### Table of shear modulus and elastic constant C44 for crystals that contain bismuth

Shear modulus and elastic constant C44, calculated with SevenNet-0 in SevenNet, for 10 crystals that contain bismuth. Values are below.

```
crystal             shear modulus (GPa)  C44 (GPa)
RbLi2BiI6 (Fm-3m)                     6          3
Na6BiAs (P-6m2)                       6          6
PbBi (P4/mmm)                         5          7
Ba4BiSb (I4mm)                        9          9
KNaBi2O6 (R3)                        22         15
GaFe6Bi (P-6m2)                      25         22
AlRuBi2O6 (P4/mmm)                   42         31
Ti2RuBiO6 (R3)                       32         36
Sc2RuBiO6 (R3)                       38         46
Al3BiO6 (R3)                         84         71
```

Al3BiO6 has the highest shear modulus in the table, 84 GPa. PbBi has the lowest, 5 GPa. Trend: higher elastic constant C44, higher shear modulus. It holds for most rows, not all. PbBi and RbLi2BiI6 go against this. Elastic constant C44: 7 GPa for PbBi, 3 GPa for RbLi2BiI6. Shear modulus: 5 GPa for PbBi, 6 GPa for RbLi2BiI6. So PbBi has the higher elastic constant C44 but the lower shear modulus. Mean shear modulus for the 5 crystals that contain oxygen: 44 GPa. For the rest: 10 GPa.